# Table of density of states near the Fermi level, change in volume per atom and distance to the site's neighbours for point defects in crystals that contain aluminium

We ran PBEsol calculations in VASP for 8 point defects in crystals that contain aluminium. The table shows the resulting density of states near the Fermi level, change in volume per atom and distance to the site's neighbours.

| crystal | crystal structure | defect | DOS within 0.4 eV of the Fermi level (states/eV per atom) | change in volume (%) | mean distance to neighbours (Å) |
|---|---|---|---|---|---|
| YAl2Ge2 | P-3m1 | As-doped, cell of 30 atoms | 0.3 | 0.310 | 2.5668 |
| Al4CuRh | I422 | Au-doped, cell of 24 atoms | 0.4 | 1.527 | 2.6258 |
| Al2CuIr | P4/mmm | 12.5% Zn | 0.3 | -0.239 | 2.5994 |
| VAl3 | I4/mmm | 20% Fe | 0.4 | -0.932 | 2.7139 |
| AlInTe3 | R-3 | Pb-doped, cell of 30 atoms | 0.2 | 2.763 | 3.0559 |
| TiAl6W | C2/m | Cd-doped, cell of 24 atoms | 0.3 | 1.592 | 2.8263 |
| Al5Ni2 | I4/mmm | 20% Zn | 0.4 | -1.356 | 2.5209 |
| Ti5Al10Ru | P4mm | 20% Hf | 0.5 | 2.150 | 2.8572 |

The largest change in volume per atom in the table belongs to Pb-doped AlInTe3, at 2.763 %. The smallest belongs to Al5Ni2 with 20% Zn, at -1.356 %. The distance to the site's neighbours tends to follow the change in volume per atom. Higher values of one mostly come with higher values of the other. The tendency does not hold for As-doped YAl2Ge2 compared with VAl3 with 20% Fe. As-doped YAl2Ge2 has the larger change in volume per atom, 0.310 % against -0.932 %. Its distance to the site's neighbours of 2.5668 Å is still smaller than the 2.7139 Å of VAl3 with 20% Fe.